In the following table, 9 carbon vacancies are compared by their defect formation energy, maximum shift of a host atom and density of states near the Fermi level, each value calculated with r2SCAN in VASP.

| crystal | crystal structure | defect | defect formation energy (eV) | max. shift of a host atom (Å) | DOS within 0.4 eV of the Fermi level (states/eV per atom) |
|---|---|---|---|---|---|
| WSiC2 | R3m | C vacancy (4-fold site), cell of 27 atoms | 0.234 | 0.57 | 0.372 |
| MoSiC2 | P-4m2 | C vacancy, cell of 31 atoms | 0.353 | 0.36 | 0.574 |
| Zr3MoC4 | R-3m | C vacancy (next to 6 Zr), cell of 31 atoms | 1.355 | 0.18 | 0.256 |
| HfNbC2 | R-3m | C vacancy, cell of 27 atoms | 0.971 | 0.12 | 0.268 |
| TaNbC2 | R-3m | C vacancy, cell of 27 atoms | 0.502 | 0.11 | 0.347 |
| TaNb2C3 | I4/mmm | C vacancy (next to 2 Nb and 4 Ta), cell of 29 atoms | 0.718 | 0.10 | 0.361 |
| ZrTi2C3 | P-3m1 | C vacancy (next to 3 Ti and 3 Zr), cell of 23 atoms | 1.334 | 0.10 | 0.224 |
| Hf3CN2 | P2_1/m | C vacancy, cell of 23 atoms | 2.572 | 0.07 | 0.259 |
| Ta3CN2 | R32 | C vacancy, cell of 23 atoms | 2.135 | 0.03 | 0.346 |

Among these crystals, the highest defect formation energy belongs to the C vacancy in Hf3CN2 (2.572 eV) and the lowest defect formation energy to the C vacancy in WSiC2 (0.234 eV). Where the defect formation energy is higher, the density of states near the Fermi level is mostly lower. For the C vacancy in Hf3CN2 and the C vacancy in ZrTi2C3 the tendency does not hold. With 2.572 eV, the defect formation energy of the C vacancy in Hf3CN2 is higher than the 1.334 eV of the C vacancy in ZrTi2C3, yet its density of states near the Fermi level, 0.259 states/eV per atom, is higher than 0.224 states/eV per atom. Only neutral defects are treated. For their energies, atoms are exchanged with the pure elements.